The layer spacing and ionisation energy shown here were calculated for 18 sheets that contain selenium with the unnamed code at the PBE+D3(BJ) level.

| crystal | form | layer spacing (Å) | ionisation energy (eV) |
|---|---|---|---|
| Al2SeS | 2 layers | 8.17 | 5.8 |
| HfSeS | 4 layers | 5.89 | 5.7 |
| InSe | turned 180°, Se over a hollow | 8.25 | 5.6 |
| Ga3SeS2 | 3 layers | 7.80 | 5.6 |
| Zr2HfSe6 | 4 layers | 6.06 | 5.5 |
| Nb2SeS3Br4 | 2 layers | 6.44 | 5.5 |
| AgBiP2Se6 | 2 layers | 6.59 | 5.4 |
| TiPtSnSe6 | 2 layers | 5.81 | 5.3 |
| BiSbTeSe2 | 2 layers | 9.68 | 5.3 |
| Sb4Se3S3 | 2 layers | 9.55 | 5.3 |
| As2Se3 | 4 layers | 6.61 | 5.1 |
| MoSe2 | 2 layers | 6.38 | 5.0 |
| WMoSe2S2 | 3 layers | 6.17 | 5.0 |
| Sb2Se3 | 3 layers | 5.92 | 5.0 |
| WSeS | 3 layers | 6.20 | 4.9 |
| WSe2 | 2 layers | 6.41 | 4.9 |
| WMoSe4 | 3 layers | 6.39 | 4.9 |
| BiSbTe2Se | 3 layers | 9.84 | 4.8 |

BiSbTe2Se and TiPtSnSe6 mark the two ends of the range in layer spacing, with 9.84 Å and 5.81 Å. The table shows no clear relation between layer spacing and ionisation energy. Averaged over the 4 crystals that contain antimony, the layer spacing is 8.75 Å. For the remaining crystals it is 6.66 Å.